## Calculated distance to the site's neighbours and change in volume per atom for point defects in crystals that contain silicon

Below you'll find distance to the site's neighbours and change in volume per atom for 14 point defects in crystals that contain silicon. These are calculated values. I used MACE 0.3.16 with MACE-MPA-0.

| crystal | crystal structure | defect | mean distance to neighbours (Å) | change in volume (%) |
|---|---|---|---|---|
| TiPd2MoSi4 | P4/mmm | Cd-doped, cell of 32 atoms | 2.904 | 2.3 |
| ZrCuSi2 | P4/nmm | 12.5% Ta | 2.846 | -1.4 |
| Si2Ge3Sn5 | R3m | Sb-doped, cell of 30 atoms | 2.830 | 0.1 |
| HfTiSi3Ge | C2 | 16.7% Sb | 2.816 | 1.1 |
| WSi2 | I4/mmm | 5.56% As | 2.665 | 0.8 |
| Cr3Si | Pm-3n | Al-doped, cell of 32 atoms | 2.547 | 1.0 |
| BaAlSi | P-6m2 | 25% Ga | 2.516 | 2.0 |
| CoNi3Si4 | Pm | Al-doped, cell of 32 atoms | 2.477 | 0.6 |
| Si3Ge2C | P3m1 | 16.7% Sb | 2.376 | 6.5 |
| Co3NiSi8 | Cmmm | Fe-doped, cell of 24 atoms | 2.330 | 0.1 |
| Si3N4 | P6_3/m | Ce-doped, cell of 28 atoms | 2.114 | 6.3 |
| Si | P6_3/mmc | 2.78% N, −1.5% biaxial strain in the (0001) plane | 2.031 | -1.4 |
| SiC | R3m | 3.12% Ga | 2.003 | 0.6 |
| SiO2 | Ima2 | 4.17% N | 1.635 | 0.7 |

Change in volume per atom and distance to the site's neighbours don't seem related here. Neither one tells you much about the other.